### Point defects in crystals that contain nitrogen: calculated change in volume per atom and distance to the site's neighbours

The table lists the change in volume per atom and distance to the site's neighbours of 9 point defects in crystals that contain nitrogen, calculated with PBEsol in VASP.

| crystal | crystal structure | defect | change in volume (%) | mean distance to neighbours (Å) |
|---|---|---|---|---|
| MgGeN2 | P3m1 | Ga-doped, cell of 36 atoms | −0.040 | 1.85 |
| ScAl2GaN4 | Pmm2 | 25% Cd | 6.433 | 2.24 |
| ZrWN2 | P-6m2 | Bi-doped, cell of 32 atoms | 2.412 | 2.24 |
| Ga2InN3 | P6_3mc | Al-doped, cell of 36 atoms | −0.446 | 1.93 |
| TiMo3C2N2 | P-3m1 | 25% O | −0.074 | 2.23 |
| NaSi2N3 | Cmc2_1 | 25% Cd | 1.510 | 2.60 |
| Zr4HfTi2N7 | Cm | 7.14% C | 0.582 | 2.22 |
| ScAlN2 | C2/m | Ge-doped, cell of 32 atoms | 6.848 | 2.40 |
| VFeN2 | P-4m2 | Cr-doped, cell of 32 atoms | −0.504 | 1.84 |

Where the change in volume per atom is larger, the distance to the site's neighbours is usually larger too. Compare ScAl2GaN4 with 25% Cd and NaSi2N3 with 25% Cd: the change in volume per atom is 6.433 % for ScAl2GaN4 with 25% Cd and 1.510 % for NaSi2N3 with 25% Cd, yet the distance to the site's neighbours of ScAl2GaN4 with 25% Cd, 2.24 Å, is smaller than that of NaSi2N3 with 25% Cd, 2.60 Å. The largest distance to the site's neighbours in the table belongs to NaSi2N3 with 25% Cd (2.60 Å), the smallest to Cr-doped VFeN2 (1.84 Å).